Computed density, elastic constant C44 and shear modulus of crystals that contain nitrogen

Here we have 9 crystals that contain nitrogen, and for each of them the density, elastic constant C44 and shear modulus as calculated with PET-MAD-S 1.6. The calculations were run in UPET.

| crystal | density (g/cm³) | C44 (GPa) | shear modulus (GPa) |
|---|---|---|---|
| TaN (WC type) | 15.08 | 205.8 | 222.0 |
| Ta2Nb5VN8 (P3m1) | 8.08 | 28.5 | 39.8 |
| Hf2WMoN4 (P-6m2) | 13.55 | 161.2 | 162.5 |
| Zr3HfCN3 (R3m) | 8.55 | 167.6 | 142.6 |
| ZrHf2TiN4 (I-4m2) | 10.12 | 96.2 | 134.5 |
| ZrHf2N4 (spinel) | 9.06 | 120.0 | 100.0 |
| ZrHf3Nb4N8 (P-6m2) | 10.36 | 164.0 | 179.7 |
| KYCdN2 (P-4m2) | 3.94 | 5.3 | 20.4 |
| TiMo3CN3 (P3m1) | 8.04 | 175.4 | 156.8 |

On the whole, crystals with a higher elastic constant C44 also have a higher shear modulus, though the pattern is not without exceptions. The tendency does not always hold. For Zr3HfCN3 the elastic constant C44 is 167.6 GPa, for Hf2WMoN4 it is 161.2 GPa. The shear modulus of Zr3HfCN3 is 142.6 GPa, which is lower than the 162.5 GPa of Hf2WMoN4.

A second exception concerns TiMo3CN3 and ZrHf3Nb4N8. TiMo3CN3 has the higher elastic constant C44, 175.4 GPa against 164.0 GPa, yet its shear modulus is lower than that of ZrHf3Nb4N8, 156.8 GPa against 179.7 GPa. Of all the crystals listed, TaN has the highest elastic constant C44 (205.8 GPa) and KYCdN2 the lowest (5.3 GPa).